# Table of electron affinity and minimum direct gap: films that contain oxygen

I ran HSE06@PBE calculations in GPAW 26.7.0 for 13 films that contain oxygen and collected their electron affinity and minimum direct gap in the table below. Before these calculations I had relaxed all crystal structures with PBEsol.

| crystal | crystal structure | film | electron affinity (eV) | minimum direct gap (eV) |
|---|---|---|---|---|
| Bi2SeO2(101) | I4/mmm | 7.4 Å | 2.749 | 2.60 |
| AlAgO2(11-20) | R-3m | 4.3 Å | 3.381 | 2.82 |
| BaO(001) | rock salt | 14.0 Å | 0.917 | 3.39 |
| Ge2N2O(110) | Cmc2_1 | 4.9 Å | 4.276 | 3.48 |
| ZnGeO3(11-20) | R-3 | 10.0 Å | 5.106 | 3.59 |
| AlGaO3(11-20) | R3c | 4.9 Å | 4.436 | 3.70 |
| Mg2ZnSnO4(110) | – | 8 Å, Sn at the surface | 2.559 | 3.77 |
| Ta2O5(010) | Pmmn | 19.5 Å | 4.022 | 3.81 |
| LaYO3(010) | C2/m | 5.7 Å | 1.191 | 3.88 |
| MgTa2O6(001) | P4_2/mnm | 9.2 Å | 4.278 | 4.60 |
| Ga2O3(0001) | R-3c | 9.0 Å | 3.608 | 4.68 |
| LuNbO4(001) | P2/c | 5.2 Å | 2.594 | 5.98 |
| SrWO4(001) | I4_1/a | 8.9 Å | 2.117 | 6.33 |

I get the largest electron affinity for ZnGeO3(11-20), at 5.106 eV, and the smallest electron affinity for BaO(001), at 0.917 eV. Set side by side, the electron affinities and minimum direct gaps of these crystals show no clear pattern.